Crystals of space group Pm-3m: band gap and heat capacity at 300 K

The table below lists the band gap and heat capacity at 300 K of 9 crystals of space group Pm-3m, all calculated with PBEsol in VASP.

\begin{tabular}{lrr}
\hline
crystal & band gap (eV) & isobaric heat capacity at 300 K (J/(K·mol of atoms)) \\
\hline
BaSr3O4 & 2.31 & 23.4 \\
CdPb3F8 & 4.10 & 24.6 \\
Sr3CaS4 & 2.25 & 24.0 \\
Ti3AlN4 & 0.00 & 18.5 \\
Ni3PtSi8 & 0.00 & 22.2 \\
ZrTa3C4 & 0.00 & 18.7 \\
Ca3CdO4 & 1.16 & 21.8 \\
ScZr3N4 & 0.00 & 19.7 \\
Li3AuO & 0.83 & 20.9 \\
\hline
\end{tabular}

There is a general tendency for the band gap to be larger where the heat capacity at 300 K is higher. Ni3PtSi8 goes against this. Its heat capacity at 300 K is higher than that of Li3AuO (22.2 J/(K·mol of atoms) against 20.9 J/(K·mol of atoms)), yet its band gap is smaller (0.00 eV against 0.83 eV).

Band gaps calculated with PBEsol are usually smaller than measured ones.